**Crystals that contain molybdenum: calculated Debye temperature and longitudinal speed of sound**

Listed below are 9 crystals that contain molybdenum together with their Debye temperature and longitudinal speed of sound, as calculated with MACE-MPA-0 using MACE.

| crystal | structure | elastic Debye temperature (K) | longitudinal speed of sound (km/s) |
|---|---|---|---|
| Zr2MoN3 | Immm | 480 | 6.83 |
| ZrMoS2 | Pmm2 | 462 | 6.60 |
| RuMoSi | half-Heusler | 417 | 6.59 |
| MnMoAsP | P3m1 | 499 | 6.24 |
| NbWMo2 | P2/m | 400 | 6.14 |
| CaZrMoO6 | P312 | 416 | 5.71 |
| Ta2Co7Mo4 | R3m | 396 | 5.44 |
| AlPt2Mo | Pmm2 | 326 | 5.00 |
| Cs2NaMoF6 | Fm-3m | 267 | 3.83 |

In general, a higher Debye temperature goes with a higher longitudinal speed of sound, although the trend is not strict. MnMoAsP and ZrMoS2 run against this tendency. MnMoAsP has the higher Debye temperature of the two (499 K and 462 K), while its longitudinal speed of sound is lower (6.24 km/s and 6.60 km/s). A mean longitudinal speed of sound of 6.38 km/s is found for the 3 crystals that contain zirconium, compared with 5.54 km/s for the rest.